The table lists the band gaps of 15 crystals of space group Imm2, calculated with PBE+D3(BJ) in Quantum ESPRESSO. Prior to these calculations, the structures were relaxed with PBEsol. The mean atomic mass in the table was obtained from the chemical formula and was not a result of the calculations.

| crystal | band gap (eV) | mean atomic mass (u) |
|---|---|---|
| Al2GaAsP2 | 1.46 | 43.43 |
| Cd3Se2S | 0.70 | 87.87 |
| Zn3Se2S | 1.55 | 64.36 |
| In3As2N | 0.00 | 84.72 |
| MgZn3O4 | 1.27 | 35.56 |
| Cd3Te2Se | 0.60 | 111.90 |
| AlGa4In2P7 | 1.37 | 53.74 |
| Zn3SnO4 | 1.63 | 47.36 |
| Hg3Se2S | 0.00 | 131.96 |
| In5P3N2 | 0.00 | 69.50 |
| GaIn4P5 | 0.77 | 68.39 |
| Al2GaSbP2 | 0.76 | 51.23 |
| Zn3Hg2SeS4 | 0.52 | 80.45 |
| Cd2HgSe2S | 0.15 | 102.57 |
| Al2GaP2N | 0.83 | 33.27 |

- The mean atomic mass tended to be lower where the band gap was larger, with some exceptions.
- Compared with Al2GaP2N, Zn3Se2S had a larger band gap (1.55 eV against 0.83 eV) but a higher mean atomic mass (64.36 u against 33.27 u), contrary to the trend.
- Cd3Te2Se and In5P3N2 were also an exception: Cd3Te2Se had the larger band gap (0.60 eV against 0.00 eV), yet its mean atomic mass was higher than that of In5P3N2 (111.90 u against 69.50 u).